**Calculated density, volume per atom and shear modulus of elemental crystals**

The following table gives calculated density, volume per atom and shear modulus for 6 elemental crystals. The calculations used spline MEAM as implemented in LAMMPS 22 Jul 2025.

```
crystal	structure	density (g/cm³)	volume per atom (Å³)	shear modulus (GPa)
Si	C2/m	2.29	20.340	31
Ti	fcc	4.46	17.825	40
Si	Cmcm	2.22	21.014	48
Ti	hcp	4.57	17.397	48
Ti	P6/mmm	4.61	17.241	49
Si	P6_3/mmc	2.32	20.068	52
```

- The ranking by volume per atom is the precise inverse of the ranking by density for every crystal in the table.
- Si (Cmcm) shows the largest volume per atom in the table (21.014 Å³), while Ti (P6/mmm) shows the smallest volume per atom (17.241 Å³).
- Of the entries, 3 contain titanium. Their volume per atom averages 17.488 Å³, against 20.474 Å³ for the others.